## Crystals that contain cadmium: volume per atom and Young's modulus

The table covers 7 crystals that contain cadmium. Their volume per atom and Young's modulus were not measured but calculated, using Stillinger-Weber as implemented in LAMMPS.

```
crystal        structure  volume per atom (Å³)  Young's modulus (GPa)
Zn3CdTeSeS2           Cm                  23.9                     89
Cd6SeS5             P3m1                  25.3                     97
Cd12TeSeS10           P1                  25.8                     93
Zn2Cd3Hg3Se8        Cmm2                  26.6                     67
HgCdSe2               Cm                  27.9                     64
ZnCd2Hg3Te3S3         Cm                  28.3                     61
ZnCdTe2           Pmc2_1                  31.1                     53
```

Where the volume per atom was larger, the Young's modulus was mostly lower. An example that did not follow was Cd6SeS5 against Zn3CdTeSeS2. The volume per atom was 25.3 Å³ for Cd6SeS5 and 23.9 Å³ for Zn3CdTeSeS2, yet the Young's modulus of Cd6SeS5 (97 GPa) was higher than that of Zn3CdTeSeS2 (89 GPa).

At the two ends of the range of volume per atom stood ZnCdTe2 with 31.1 Å³ and Zn3CdTeSeS2 with 23.9 Å³. The 4 crystals that contain sulfur had a mean volume per atom of 25.8 Å³, the others one of 28.5 Å³.